## The effective hole masses of crystals of three elements

For 11 crystals of three elements, the table gives the effective hole masses. The values come from calculations with LAK, carried out in VASP. The crystal structures had been relaxed beforehand with a different method, r2SCAN. The column of mean atomic masses is taken from the formulas rather than computed.

| crystal | structure | mean atomic mass (u) | hole mass (mₑ) |
|---|---|---|---|
| SiGeSn2 | P-4m2 | 84.53 | 0.084 |
| Ga8As5P3 | P2 | 64.08 | 0.198 |
| Al4Sb3As | Amm2 | 68.52 | 0.233 |
| Al3SbAs2 | Cm | 58.76 | 0.264 |
| Cd8Te7Se | Pmm2 | 116.97 | 0.269 |
| Sc5GaN6 | Amm2 | 31.55 | 0.403 |
| Zr2GeO6 | P-3m1 | 39.01 | 1.120 |
| Zr3HfO8 | Pmmm | 48.35 | 1.966 |
| Zr3SiO8 | P2/m | 35.81 | 2.168 |
| ZnGe2O5 | P-1 | 36.33 | 2.698 |
| GeSnO4 | P312 | 42.56 | 3.155 |

At 3.155 mₑ, the effective hole mass of GeSnO4 is the largest in the table. At the other end stands SiGeSn2, with 0.084 mₑ. The mean atomic mass mostly falls as the effective hole mass rises. GeSnO4 and Sc5GaN6 form an exception. The effective hole mass of GeSnO4 (3.155 mₑ) is larger than that of Sc5GaN6 (0.403 mₑ). Even so, the mean atomic mass of GeSnO4 (42.56 u) is higher than that of Sc5GaN6 (31.55 u). The comparison of Cd8Te7Se and Ga8As5P3 likewise runs against the tendency. Cd8Te7Se has an effective hole mass of 0.269 mₑ, which is larger than the 0.198 mₑ of Ga8As5P3. Its mean atomic mass of 116.97 u is nevertheless higher than the 64.08 u of Ga8As5P3. The effective hole mass hardly separates Al3SbAs2 (0.264 mₑ) from Cd8Te7Se (0.269 mₑ). The mean atomic mass does, with 58.76 u against 116.97 u.